# Results for crystals of space group Pm-3m: volume per atom, bulk modulus and longitudinal speed of sound

Below are 13 crystals of space group Pm-3m with their volume per atom, bulk modulus and longitudinal speed of sound. The values come from calculations with PET-OMAD-S, run in UPET.

| crystal | volume per atom (Å³) | bulk modulus (GPa) | longitudinal speed of sound (km/s) |
|---|---|---|---|
| K8Te3Se | 42.197 | 14.8 | 3.1 |
| La4PTe3 | 31.152 | 54.0 | 3.4 |
| La4As3P | 28.503 | 83.8 | 4.2 |
| GePb3Se4 | 26.919 | 51.0 | 3.2 |
| Sn3PbSe4 | 26.847 | 48.5 | 3.4 |
| RbAg3Cl4 | 23.481 | 35.5 | 3.2 |
| LaY3S4 | 21.456 | 93.0 | 5.2 |
| Ba3PbF8 | 18.894 | 58.7 | 3.8 |
| Ba3CdF8 | 17.671 | 71.2 | 4.3 |
| Li8TeS3 | 16.756 | 35.2 | 5.5 |
| CdPb3F8 | 15.979 | 80.8 | 3.8 |
| ZrHf3C4 | 12.367 | 223.0 | 6.1 |
| LuTi3N4 | 10.142 | 239.5 | 7.7 |

A higher bulk modulus goes with a higher longitudinal speed of sound in most cases here. Compare Ba3PbF8 and Li8TeS3. The bulk modulus is higher for Ba3PbF8 (58.7 GPa) than for Li8TeS3 (35.2 GPa). The longitudinal speed of sound is lower for Ba3PbF8 (3.8 km/s) than for Li8TeS3 (5.5 km/s). Of these crystals, 3 contain tellurium. Their mean bulk modulus is 34.7 GPa, against 98.5 GPa for the others. LuTi3N4 has the highest bulk modulus in the table, 239.5 GPa. K8Te3Se has the lowest bulk modulus, 14.8 GPa.